Logged here are 10 films with (110) faces with their electron affinity, band gap and ionisation energy, computed at the rSCAN level using VASP 6.6.1. The geometries used here come from an earlier relaxation with PBE.

```
crystal      crystal structure                     film  electron affinity (eV)  band gap (eV)  ionisation energy (eV)
C(110)                 diamond          8.8 Å, H-capped                    0.73          2.501                   3.227
PbS(110)             rock salt                   10.6 Å                    4.30          0.253                   4.549
RbNaHI(110)               P4mm                   12.3 Å                    1.37          3.541                   4.910
PbSe(110)            rock salt                    4.4 Å                    3.24          1.812                   5.056
AlSb(110)          zinc blende                   19.8 Å                    4.20          0.902                   5.104
AlAs(110)                    –  10 Å, As at the surface                    4.55          1.109                   5.659
MgTe(110)          zinc blende                    6.9 Å                    3.33          2.648                   5.980
AgGaS2(110)              I-42d                    6.1 Å                    4.08          2.224                   6.302
CdS(110)           zinc blende                   16.8 Å                    4.58          1.752                   6.330
LiBO2(110)               I-42d                    7.4 Å                    0.69          6.206                   6.899
```

For band gap, the extremes are LiBO2(110) at 6.206 eV and PbS(110) at 0.253 eV, the former being the largest and the latter the smallest in the set. Taken across the table, the crystals with the larger electron affinity mostly show the smaller band gap. CdS(110) goes against this: its electron affinity is larger than that of PbS(110) (4.58 eV against 4.30 eV), yet its band gap is larger (1.752 eV against 0.253 eV).